The following table gathers calculated band gaps for 6 crystals that contain selenium. The calculations were performed in GPAW at the revPBE+D3 level. All structures had been relaxed beforehand at the r2SCAN+D3(BJ) level. The mean atomic mass is not a result of the calculations but follows directly from the chemical formula.

| crystal | structure | band gap (eV) | mean atomic mass (u) |
|---|---|---|---|
| Rb2SeBr3Cl3 | R-3m | 2.060 | 66.22 |
| RbKSeBr3Cl3 | R3m | 2.016 | 61.07 |
| K2SeBr3Cl3 | R-3m | 1.980 | 55.91 |
| Ga6In2Se5S3 | P3m1 | 0.818 | 71.19 |
| In4Se3S | C2/m | 0.647 | 91.03 |
| Bi4Te3Se3 | C2/m | 0.335 | 145.56 |

- At 2.060 eV, the band gap of Rb2SeBr3Cl3 is the largest in the table, whereas that of Bi4Te3Se3, at 0.335 eV, is the smallest.
- In most cases, the crystal with the higher mean atomic mass of a given pair is the one with the smaller band gap.
- Compare Rb2SeBr3Cl3 with K2SeBr3Cl3. With 66.22 u against 55.91 u, Rb2SeBr3Cl3 has a higher mean atomic mass, yet its band gap of 2.060 eV is larger than the 1.980 eV of K2SeBr3Cl3.
- Averaged over the 3 crystals that contain chlorine, the band gap is 2.019 eV, compared with 0.600 eV for the others.